Distance to the site's neighbours and substitution energy of yttrium-doped crystals that contain silicon

This data set lists the distance to the site's neighbours and substitution energy of 10 yttrium-doped crystals that contain silicon, all calculated with PET-OMat-S in UPET 0.3.1.

| crystal | crystal structure | defect | mean distance to neighbours (Å) | substitution energy (eV) |
|---|---|---|---|---|
| ThTc2Si2 | I4/mmm | Y-doped, +1.6% biaxial strain in the (001) plane, cell of 25 atoms | 3.29 | 0.284 |
| HfSiC2 | R3m | Y-doped, +2.25% biaxial strain in the (0001) plane, cell of 28 atoms | 2.31 | 1.591 |
| NbSi3C4 | P3m1 | Y-doped, cell of 32 atoms | 2.27 | 0.508 |
| HfSiO4 | I4_1/amd | Y-doped, cell of 36 atoms | 2.30 | 2.117 |
| Hf2Ti5NbSi8 | Pmm2 | Y-doped, cell of 32 atoms | 3.02 | 0.207 |
| LuMnCoSi2 | I-4m2 | Y-doped, cell of 25 atoms | 3.08 | -0.075 |
| CaSi2 | R-3m | Y-doped, cell of 36 atoms | 3.06 | -0.309 |
| CeCo2Si2 | I4/mmm | Y-doped, cell of 25 atoms | 3.09 | -0.326 |
| CaSi | Cmcm | Y-doped, cell of 32 atoms | 3.45 | -0.350 |
| BaCaSi4 | P2/m | Y-doped, cell of 24 atoms | 3.07 | -0.016 |

Of all crystals in the table, Y-doped HfSiO4 has the highest substitution energy (2.117 eV) and Y-doped CaSi the lowest (-0.350 eV). Looking at the distance to the site's neighbours and the substitution energy side by side, one tends to fall as the other rises.

Not every pair follows the trend. Y-doped ThTc2Si2, whose distance to the site's neighbours is larger than that of Y-doped CaSi2 (3.29 Å versus 3.06 Å), has a substitution energy of 0.284 eV, which is higher than the -0.309 eV found for Y-doped CaSi2. Y-doped HfSiC2 and Y-doped NbSi3C4 are a useful pair to compare. Their distance to the site's neighbours is nearly equal, 2.31 Å and 2.27 Å, while the substitution energy differs clearly, 1.591 eV and 0.508 eV.

Each defect here is neutral, and its energy is taken relative to the pure elements, with which atoms are exchanged.